## Calculated maximum gap near the Fermi level and maximum atomic spin moment for point defects in crystals that contain aluminium

LDA calculations in GPAW 26.7.0 supply the maximum gap near the Fermi level and maximum atomic spin moment for the 16 point defects in crystals that contain aluminium of this table.

| crystal | crystal structure | defect | max. gap near the Fermi level (eV) | max. spin moment of an atom (μB) |
|---|---|---|---|---|
| AlN | zinc blende | 12.5% Co | 1.222 | 2.51 |
| Al3BN4 | P-43m | Co-doped, cell of 32 atoms | 1.696 | 2.48 |
| ScZnAlO4 | R3m | Ti-doped, cell of 28 atoms | 3.133 | 0.65 |
| TaAlSi2O8 | I-4m2 | Si vacancy (site 2 of 2), cell of 23 atoms | 2.822 | 0.64 |
| Al3As2P | P3m1 | Ti-doped, cell of 36 atoms | 0.986 | 0.61 |
| Al3AsP2 | I-4m2 | Ti-doped, cell of 30 atoms | 1.207 | 0.60 |
| AlIn3O6 | R3 | In vacancy (site 2 of 3), cell of 39 atoms | 1.746 | 0.27 |
| LuAlO3 | R32 | 4.17% P | 1.686 | 0.22 |
| ScAlN2 | R3m | Si-doped, cell of 28 atoms | 1.135 | 0.20 |
| GaAlP2 | Cm | Ga vacancy (site 2 of 2), cell of 31 atoms | 0.943 | 0.15 |
| CsAlO2 | Fd-3m | Ge-doped, cell of 32 atoms | 3.724 | 0.14 |
| ScAl5N6 | R3 | Zn-doped, cell of 48 atoms | 3.626 | 0.12 |
| Al2GaN3 | P-3m1 | N interstitial, cell of 25 atoms | 2.318 | 0.12 |
| Al2PN | R3m | P vacancy, cell of 27 atoms | 0.377 | 0.11 |
| AlBN2 | – | Ge-doped, sheet, cell of 32 atoms | 2.069 | 0.11 |
| AlBAs2 | R3m | As vacancy (next to 1 B), cell of 27 atoms | 0.499 | 0.09 |

The maximum atomic spin moment ranges from 0.09 μB for the As vacancy in AlBAs2 to 2.51 μB for AlN with 12.5% Co. The maximum atomic spin moment and the maximum gap near the Fermi level vary here without a clear connection.